## Calculated volume per atom, band gap, effective hole mass and effective electron mass of crystals of four elements

We calculate the volume per atom, band gap, effective hole mass and effective electron mass of 10 crystals of four elements with r2SCAN, using VASP 6.6.1, and collect the values in the table below.

```
crystal            volume per atom (Å³)  band gap (eV)  hole mass (mₑ)  electron mass (mₑ)
MgSnPbS3 (P3m1)                   22.98          0.348           0.236               0.309
YSc4GaN6 (P2/m)                   11.74          0.715           0.395               0.286
ScCuSeS (Pmm2)                    22.51          1.353           1.165               1.007
Sc3AlIn3N7 (Cm)                   11.56          1.725           0.750               0.515
CsYHgSe3 (Cmcm)                   31.98          1.841           0.492               0.273
ScInAg2S4 (I-4)                   24.39          1.916           2.089               0.390
MgCd2Se2S (P2_1)                  26.75          1.989           0.449               0.173
HfTiSn2O8 (Imm2)                  11.81          2.480           1.708               1.015
CsAg2Br2Cl (Ama2)                 33.43          2.648           1.516               0.404
ScAl2B5N8 (Cm)                     7.91          2.796           2.415               0.482
```

ScAl2B5N8 has the largest band gap in the table, 2.796 eV, and MgSnPbS3 has the smallest, 0.348 eV. In most cases, a crystal with a larger effective hole mass also has a larger band gap. Compared with MgCd2Se2S, ScCuSeS has a larger effective hole mass, 1.165 mₑ against 0.449 mₑ, but a band gap that is smaller, 1.353 eV against 1.989 eV.